## Mean nearest-neighbour distance and surface energy of films with (110) faces

Using UPET with PET-MAD-S 1.6, we calculated the mean nearest-neighbour distance and surface energy for 10 films with (110) faces. The table shows what came out.

| crystal | crystal structure | film | mean nearest-neighbour distance (Å) | surface energy (J/m²) |
|---|---|---|---|---|
| W(110) | bcc | 6.8 Å | 2.68 | 3.5 |
| WSiGe(110) | I4mm | 4.6 Å | 2.54 | 1.9 |
| Pd(110) | fcc | 9.6 Å | 2.71 | 1.8 |
| TiAu4(110) | I4/m | 13.6 Å | 2.80 | 1.3 |
| CdCu2(110) | I4/mmm | 6.5 Å | 2.53 | 1.2 |
| AlCuS2(110) | I-42d | 9.4 Å | 2.23 | 0.6 |
| BeSe(110) | zinc blende | 5.4 Å | 2.17 | 0.6 |
| InAs(110) | rock salt | 4.0 Å | 2.60 | 0.4 |
| AgSe(110) | zinc blende | 12.4 Å | 2.53 | 0.3 |
| GaSb(110) | P4/mmm | 5.8 Å | 2.75 | 0.3 |

The mean nearest-neighbour distance does not follow the surface energy in any obvious direction for this set.